# Maximum gap near the Fermi level and distance to the site's neighbours across point defects in crystals that contain oxygen

Table of maximum gap near the Fermi level and distance to the site's neighbours for 13 point defects in crystals that contain oxygen. The calculations were done in the unnamed code with HSE06.

| crystal | crystal structure | defect | max. gap near the Fermi level (eV) | mean distance to neighbours (Å) |
|---|---|---|---|---|
| AuPO4 | C2/c | Pt-doped, cell of 36 atoms | 1.85 | 1.9501 |
| Al4Bi2O9 | Pbam | Ti-doped, cell of 30 atoms | 2.55 | 1.9725 |
| PbTiO3 | P4mm | C-doped, cell of 30 atoms | 1.39 | 2.0103 |
| InBiO3 | R3c | Ga-doped, cell of 40 atoms | 4.31 | 2.0575 |
| BaTiO3 | Amm2 | 8.33% Zr | 3.89 | 2.0943 |
| Li2O | Pnma | Ni-doped, cell of 48 atoms | 4.24 | 2.1694 |
| Ba3V2O8 | R-3m | 3.12% P | 1.69 | 2.2291 |
| ZnO | zinc blende | 6.25% Pb | 2.24 | 2.3090 |
| BiSeO | I4/mmm | As-doped, cell of 30 atoms | 0.48 | 2.3131 |
| SrSnO3 | Imma | 4.17% S | 2.96 | 2.3663 |
| TiBi2O5 | Cmc2_1 | P-doped, cell of 32 atoms | 1.51 | 2.3792 |
| Ga4GeO8 | C2/m | Se-doped, cell of 39 atoms | 3.40 | 2.3878 |
| LaTaO4 | Cmc2_1 | 6.25% Se | 3.53 | 2.5509 |

In this table, maximum gap near the Fermi level and distance to the site's neighbours don't show any clear relation.